### Table of bulk modulus, electronic permittivity and Poisson's ratio for crystals of two elements

Listed here are 6 crystals of two elements with their bulk modulus, electronic permittivity and Poisson's ratio, calculated at the r2SCAN level using the unnamed plane-wave code. The mean atomic mass follows directly from the formula and does not depend on the calculations.

```
crystal             bulk modulus (GPa)  mean atomic mass (u)  electronic relative permittivity  Poisson's ratio
AgBr (zinc blende)                  32                    94                             3.985             0.46
CdS (wurtzite)                      60                    72                             5.400             0.37
HfO2 (Pca2_1)                      223                    70                             4.700             0.27
CdF2 (fluorite)                    113                    50                             2.647             0.36
AlP (wurtzite)                      90                    29                             7.378             0.27
AlN (wurtzite)                     211                    20                             4.201             0.24
```

Where one crystal has a higher Poisson's ratio than another, its mean atomic mass is in most cases higher too. The tendency does not hold for CdF2 and HfO2. The Poisson's ratio is 0.36 for CdF2 and 0.27 for HfO2, so it is higher for CdF2, whereas the mean atomic mass of CdF2 (50 u) is lower than that of HfO2 (70 u). Of the crystals in the table, AgBr has the highest Poisson's ratio (0.46) and AlN the lowest (0.24).